## Calculated minimum direct gaps of crystals that contain selenium

Calculations with LDA in GPAW gave the minimum direct gaps of the 17 crystals that contain selenium in this table. The geometries come from an earlier relaxation with another method, r2SCAN+rVV10. Only the mean atomic mass is taken from the formula. The calculations do not supply it.

```
crystal,structure,mean atomic mass (u),minimum direct gap (eV)
GeSn2Se3S3,Cm,71.5,0.49
ZnSe,P4/nmm,72.2,1.50
Ge8Te3Se4S,Pm,82.0,0.62
Ge4Te2SeS,Pm,82.1,0.29
HfSeS,Pm,96.5,0.43
Mo4Te4Se3S,Pm,96.9,0.93
GeSnTeSe,P-6m2,99.5,0.56
PtSnSe4,C2/m,104.9,0.82
Sn4Te2SeS,Pm,105.1,0.30
CdPbSeS,R3m,107.7,1.14
Mo4Te7Se,P3m1,113.0,0.60
Mo4Te7Se,Pm,113.0,0.84
Mo4Te7Se,Cm,113.0,0.90
W4Te7Se,Cm,142.3,0.88
PbSe,Cmcm,143.1,0.69
Pb4Te2SeS,Pm,149.4,0.53
Pb4Bi4Te5Se5,Pm,149.9,0.52
```

- ZnSe has the largest minimum direct gap in the table, 1.50 eV. Ge4Te2SeS has the smallest minimum direct gap, 0.29 eV.
- Across this table, mean atomic mass and minimum direct gap vary without a clear connection.
- The mean minimum direct gap is 0.49 eV among the 4 crystals that contain germanium and 0.78 eV among the rest.
- A near-equal mean atomic mass (96.5 u against 96.9 u) does not give HfSeS and Mo4Te4Se3S a similar minimum direct gap. It is 0.43 eV for HfSeS and 0.93 eV for Mo4Te4Se3S.
- The minimum direct gap grows at every step along Ge4Te2SeS 0.29 eV, Sn4Te2SeS 0.30 eV, Pb4Te2SeS 0.53 eV, where one element moves down its group.